## Computed distance to the site's neighbours and change in volume per atom for point defects in crystals that contain nitrogen

Using PET-OMat-S as implemented in UPET 0.3.1, we computed the distance to the site's neighbours and change in volume per atom of 16 point defects in crystals that contain nitrogen. The table below summarizes these values.

| crystal | crystal structure | defect | mean distance to neighbours (Å) | change in volume (%) |
|---|---|---|---|---|
| Al2GaN3 | P6_3mc | 5.56% C | 1.94 | 0.88 |
| GaN | wurtzite | Zr-doped, cell of 36 atoms | 2.07 | 1.78 |
| AlGaInN3 | P3m1 | 5.56% C | 1.98 | 0.76 |
| MoN | P6_3mc | V-doped, cell of 32 atoms | 2.14 | -0.70 |
| Zr3CN2 | P-6m2 | 16.7% Mo | 2.21 | -3.21 |
| NbWCN | P3m1 | 25% Ta | 2.24 | -0.18 |
| Ti3N2O3 | Cm | 16.7% Nb | 2.06 | 2.60 |
| TaMoN2 | P-3m1 | 5.56% C | 2.20 | 0.41 |
| Ti2InN | P6_3/mmc | Se-doped, cell of 32 atoms | 2.39 | 4.80 |
| Cu4SnN4 | P-43m | 12.5% C | 2.05 | 0.32 |
| ScAlN2 | P-3m1 | Hf-doped, cell of 48 atoms | 2.19 | 0.16 |
| B7P3N4 | R3m | 25% C | 1.68 | 1.50 |
| WMoN2 | Pmm2 | 25% Sb | 2.45 | 6.48 |
| Sc2AlN3 | P-3m1 | 8.33% Si | 2.41 | 7.45 |
| ScInN2 | P3m1 | 25% Ti | 2.04 | -9.02 |
| ZrHfN2 | P3m1 | 8.33% Ta | 2.25 | -0.60 |

Sorting the crystals by change in volume per atom brings no visible order to their distance to the site's neighbours. The values of the change in volume per atom span from -9.02 %, found for ScInN2 with 25% Ti, to 7.45 %, found for Sc2AlN3 with 8.33% Si.